Calculated values of volume per atom and density of states near the Fermi level follow for 11 crystals of two elements. Method: r2SCAN+rVV10. Program: VASP. The mean atomic mass is not a calculated result. It follows from the formula.

```
crystal           mean atomic mass (u)  volume per atom (Å³)  DOS within 0.2 eV of the Fermi level (states/eV per atom)
NbAg (CsCl type)                 100.4                  17.7                                                        0.7
PtTe (R-3m)                      161.3                  23.1                                                        0.4
RuSi2 (fluorite)                  52.4                  14.9                                                        0.7
VN (NiAs type)                    32.5                   8.6                                                        0.5
InAg (WC type)                   111.3                  20.2                                                        0.3
ZnCd (Fd-3m)                      88.9                  18.2                                                        0.3
GeSn (rock salt)                  95.7                  23.4                                                        0.5
TaRu (CsCl type)                 141.0                  15.7                                                        1.4
VAl3 (I4/mmm)                     33.0                  14.4                                                        0.2
SiGe (I-4m2)                      50.4                  16.9                                                        0.3
VSi3 (Pm-3n)                      33.8                  13.1                                                        0.4
```

The trend is positive. Crystals whose volume per atom is larger usually show a higher mean atomic mass. An exception: ZnCd has a larger volume per atom than TaRu (18.2 Å³, 15.7 Å³), but a lower mean atomic mass (88.9 u, 141.0 u). Compare also GeSn with InAg. The volume per atom is larger for GeSn (23.4 Å³) than for InAg (20.2 Å³). The mean atomic mass does not follow. It is lower for GeSn (95.7 u) than for InAg (111.3 u). Mean volume per atom: 12.0 Å³ for the 3 crystals that contain vanadium, 18.8 Å³ for the rest.